Using PBEsol as implemented in the unnamed plane-wave code, we computed the distance to the site's neighbours, change in volume per atom and substitution energy of 9 point defects in crystals that contain zinc, and the table shows them side by side.

| crystal | crystal structure | defect | mean distance to neighbours (Å) | change in volume (%) | substitution energy (eV) |
|---|---|---|---|---|---|
| ZnAg2GeSe4 | I-4 | As-doped, cell of 32 atoms | 2.458 | −0.209 | 1.273 |
| BaZnPdSb2 | P4/nmm | P-doped, cell of 30 atoms | 2.489 | −1.695 | 0.220 |
| ZnAlNO | Pmc2_1 | As-doped, cell of 32 atoms | 2.320 | 4.866 | 7.117 |
| La2MgZn3Al4 | P-4m2 | Hg-doped, cell of 30 atoms | 2.658 | 0.972 | 0.173 |
| Ac2ZnPb | Heusler | Sr-doped, cell of 32 atoms | 3.460 | −0.065 | −0.100 |
| HgZnTe2 | I-42d | Sb-doped, cell of 32 atoms | 2.649 | −0.333 | 1.070 |
| Zn3CdHg4Te8 | R3m | Au-doped, cell of 48 atoms | 2.684 | −0.940 | 0.556 |
| Zn6Se5S | P3m1 | P-doped, cell of 48 atoms | 2.311 | 0.004 | 2.177 |
| Zn2Al7 | P-31m | Ni-doped, cell of 27 atoms | 2.735 | −2.017 | −0.850 |

At the top stands As-doped ZnAlNO, whose substitution energy of 7.117 eV is the highest in the table. At the other end lies Ni-doped Zn2Al7, at −0.850 eV. Where the substitution energy is higher, the distance to the site's neighbours is usually smaller. As-doped ZnAlNO and P-doped Zn6Se5S do not fit the pattern. The substitution energy of As-doped ZnAlNO, 7.117 eV, is higher than that of P-doped Zn6Se5S, 2.177 eV, but its distance to the site's neighbours is larger: 2.320 Å versus 2.311 Å. The energies given are those of neutral defects, where atoms are exchanged with the pure elements.